Calculated values: formation energy and density of crystals of three elements

The table below lists the formation energy and density of 11 crystals of three elements, calculated with PBE in Quantum ESPRESSO 7.5.

| crystal | formation energy (eV/atom) | density (g/cm³) |
|---|---|---|
| AlGaO3 (R-3c) | −2.294 | 5.035 |
| Cs3Ag2Cl5 (P4/mmm) | −1.200 | 4.470 |
| HfMoN2 (P-6) | −1.097 | 10.680 |
| LaRu2P2 (I4/mmm) | −1.050 | 7.516 |
| Cd2Bi2O7 (Fd-3m) | −0.863 | 7.864 |
| Na2PdAs2 (Cmcm) | −0.430 | 4.273 |
| Ga3InN4 (P-43m) | −0.278 | 6.193 |
| HfGe5N8 (Pm) | −0.228 | 5.756 |
| CdPtPb (P4/nmm) | −0.188 | 11.728 |
| HfSnC2 (Cm) | 0.240 | 8.193 |
| Si3GeC6 (Cm) | 0.514 | 3.847 |

Knowing the density of a crystal in this table gives little indication of its formation energy. Values of the formation energy extend from 0.514 eV/atom in the case of Si3GeC6 to −2.294 eV/atom in the case of AlGaO3.